We calculate the minimum direct gaps of 11 crystals that contain carbon with LDA, running GPAW, and collect the results in this table. All structures use geometries that r2SCAN relaxed beforehand. The formula alone fixes the mean atomic mass, so this column is not a calculated result.

| crystal | minimum direct gap (eV) | mean atomic mass (u) |
|---|---|---|
| CaC2 (C2/c) | 2.6 | 21.4 |
| CuCSN (P6_3mc) | 2.3 | 30.4 |
| MgBeC4 (Cmmm) | 2.8 | 13.6 |
| Si5SnC6 (C2) | 1.5 | 27.6 |
| Na2MgC2O6 (R-3) | 4.5 | 17.3 |
| HfTi2SiC4 (P3m1) | 1.0 | 43.8 |
| Si3CO8 (P3m1) | 5.1 | 18.7 |
| Al4CO4 (Cmc2_1) | 4.0 | 20.4 |
| TiSi3C4 (P3m1) | 1.3 | 22.5 |
| CsCdHCO3 (P-6m2) | 0.4 | 43.8 |
| SiC (Iba2) | 2.0 | 20.0 |

- The table's largest minimum direct gap belongs to Si3CO8 (5.1 eV), its smallest to CsCdHCO3 (0.4 eV).
- As a rule, though not without exceptions, the mean atomic mass is lower where the minimum direct gap is larger.
- CaC2 and SiC run against this tendency: CaC2 has the larger minimum direct gap (2.6 eV against 2.0 eV), yet its mean atomic mass is higher (21.4 u against 20.0 u).
- A further exception involves CuCSN and TiSi3C4. CuCSN has the larger minimum direct gap (2.3 eV against 1.3 eV), but its mean atomic mass is higher (30.4 u against 22.5 u).
- The mean minimum direct gap is 3.5 eV among the 4 crystals that contain oxygen and 1.9 eV among the others.